### Overview of longitudinal speed of sound and shear modulus in crystals that contain oxygen

Each of the 8 crystals that contain oxygen in the table was calculated with PET-OMat-S in UPET 0.3.1, and the columns give the resulting longitudinal speed of sound and shear modulus.

| crystal | structure | longitudinal speed of sound (km/s) | shear modulus (GPa) |
|---|---|---|---|
| Hf2TiVO8 | P-1 | 7.01 | 101.2 |
| TiV2WO8 | P2 | 7.11 | 80.9 |
| TiMnO4 | Cmmm | 8.22 | 78.9 |
| TaNbV2O8 | C222 | 6.66 | 55.0 |
| Ba2LaNbO6 | Fm-3m | 5.49 | 43.6 |
| MnFeAgO4 | Imma | 5.75 | 38.8 |
| LiFeAsO4 | Pnma | 5.61 | 38.1 |
| Sr2VSbO6 | Pm | 4.99 | 32.3 |

The shear modulus generally follows the longitudinal speed of sound: a higher longitudinal speed of sound mostly comes with a higher shear modulus. TiMnO4 has a higher longitudinal speed of sound than Hf2TiVO8 (8.22 km/s against 7.01 km/s), yet its shear modulus is lower: 78.9 GPa against 101.2 GPa. Of all entries, Hf2TiVO8 has the highest shear modulus, 101.2 GPa, and Sr2VSbO6 the lowest, 32.3 GPa. A mean shear modulus of 87.0 GPa holds for the 3 crystals that contain titanium, and a mean of 41.6 GPa for all others.